For 9 crystals that contain aluminium, we calculated band gap and effective electron mass with PBEsol, using CP2K. The results are given in the following table. Unlike the other columns, the mean atomic mass is taken from the formula and not from the calculations.

| crystal | structure | band gap (eV) | mean atomic mass (u) | electron mass (mₑ) |
|---|---|---|---|---|
| Ga3AlAs4 | Pmm2 | 0.542 | 66.98 | 0.035 |
| AlCuW2O8 | C2/c | 0.824 | 48.85 | 1.531 |
| LaAlCu2O4 | C2/m | 1.371 | 44.62 | 0.520 |
| Sc2Al2GaInN6 | Cm | 2.264 | 34.37 | 0.295 |
| BaAlBO3F2 | P-62c | 6.257 | 32.64 | 0.441 |
| Al3GaO6 | Cm | 3.588 | 24.67 | 0.354 |
| Al7GaN8 | Cm | 3.904 | 23.17 | 0.366 |
| AlF3 | R-3c | 7.671 | 20.99 | 0.647 |
| Al2O3 | Pnnm | 3.313 | 20.39 | 0.443 |

For these crystals, knowing the effective electron mass says little about the mean atomic mass.